Debye temperature and formation energy of crystals of 5 elements

PET-OMat-S calculations in UPET supply the Debye temperature and formation energy for the 18 crystals of 5 elements of this table. The calculations do not establish that each of these crystals can be made, and some exist only on paper.

| crystal | elastic Debye temperature (K) | formation energy (eV/atom) |
|---|---|---|
| Ba4Y2ScAlSe10 (Cm) | 193 | -1.82 |
| Hf2Ta2NbCN4 (Cm) | 446 | -1.22 |
| YSc2Ga2InN6 (Cm) | 516 | -0.85 |
| Mg2Cd2Te2SeS (Pmm2) | 195 | -0.80 |
| ZnInCdCuS4 (I-4) | 280 | -0.61 |
| MgZn3Cd4Te5Se3 (Pm) | 192 | -0.58 |
| MgZnCd3Te4Se (C222) | 177 | -0.57 |
| AlGaIn2Se3S3 (P1) | 239 | -0.56 |
| Al3Ga2In3PN7 (Cm) | 488 | -0.49 |
| CdCuAgSiSe4 (I-4) | 222 | -0.37 |
| Al3GaIn4As4P4 (P1) | 321 | -0.35 |
| Mg2Hg6Te6SeS (R3m) | 146 | -0.35 |
| Al3Ga3As2PN3 (P31m) | 426 | -0.31 |
| Al3In3Sb2AsP3 (Pmm2) | 285 | -0.27 |
| CsKNaAlH6 (F-43m) | 346 | -0.25 |
| CuAgHgGeSe4 (Ama2) | 163 | -0.16 |
| Ga4In4Bi3SbAs4 (R3m) | 209 | -0.13 |
| Si4GeSnPbC5 (Cm) | 564 | 0.41 |

In this table, the Debye temperature and the formation energy show no clear relation. Si4GeSnPbC5 has the highest formation energy in the table (0.41 eV/atom). The lowest belongs to Ba4Y2ScAlSe10 (-1.82 eV/atom). The Debye temperature hardly separates Ba4Y2ScAlSe10 from Mg2Cd2Te2SeS (193 K against 195 K), while the formation energy does (-1.82 eV/atom against -0.80 eV/atom).